Below are 6 crystals with the Heusler structure with their elastic constant C44, lattice parameter a, Debye temperature and formation energy. All values were calculated in MACE 0.3.16 at the MACE-MPA-0 level.

| crystal | C44 (GPa) | a (Å) | elastic Debye temperature (K) | formation energy (eV/atom) |
|---|---|---|---|---|
| ZnCo2As | 40.58 | 5.7944 | 275 | -0.02 |
| TiNbRu2 | 54.50 | 6.2523 | 308 | -0.47 |
| CuRu2Sn | 100.02 | 6.2151 | 348 | 0.09 |
| AlRu2Mo | 123.23 | 6.1143 | 383 | -0.30 |
| ZrAlCu2 | 78.48 | 6.2438 | 398 | -0.37 |
| VMn2Si | 109.86 | 5.6838 | 577 | -0.55 |

Where the Debye temperature is higher, the elastic constant C44 tends to be higher as well. Compare ZrAlCu2 with CuRu2Sn: ZrAlCu2 has the higher Debye temperature (398 K against 348 K) but the lower elastic constant C44 (78.48 GPa against 100.02 GPa).